# A look at crystals that contain nitrogen through their mean nearest-neighbour distance and isotopically pure lattice thermal conductivity at 300 K

None of the numbers in this table were measured. They are the mean nearest-neighbour distance and isotopically pure lattice thermal conductivity at 300 K of 15 crystals that contain nitrogen, computed with PET-OMat-S in UPET 0.3.1. Only the mean atomic mass does not come from the calculations, since it is determined by the formula.

```
crystal	structure	mean nearest-neighbour distance (Å)	lattice thermal conductivity at 300 K, single isotopes (W/(m K))	mean atomic mass (u)
AlB2N3	Imm2	1.6207	117.15	15
Al3InN4	Amm2	1.9333	70.65	31
P3N5	Imm2	1.6754	71.49	20
GaN	rock salt	2.1377	6.91	42
GaAl3N4	P6_3mc	1.9097	102.81	26
Sc2InN3	I-4m2	2.1269	42.12	41
Ga8AsN7	P3m1	2.0066	40.85	46
GaAlN2	Pmc2_1	1.9174	117.93	31
Sr3SbN	Pm-3m	2.8252	2.44	80
GaN	P4_2/mnm	1.9372	136.23	42
LiMgN	half-Heusler	2.1681	20.23	15
Al3BN4	P6_3mc	1.7094	74.80	18
ScAl2N3	Immm	2.0547	11.57	23
Sc2InN3	P3m1	2.1225	47.35	41
MgMoN2	P6_3/mmc	2.1488	60.87	37
```

The mean nearest-neighbour distance and the isotopically pure lattice thermal conductivity at 300 K are broadly linked in an inverse way, in that crystals with a larger mean nearest-neighbour distance mostly show a lower isotopically pure lattice thermal conductivity at 300 K. The tendency does not hold everywhere. Compared with P3N5, GaN (P4_2/mnm) has a larger mean nearest-neighbour distance (1.9372 Å against 1.6754 Å) but a higher isotopically pure lattice thermal conductivity at 300 K (136.23 W/(m K) against 71.49 W/(m K)).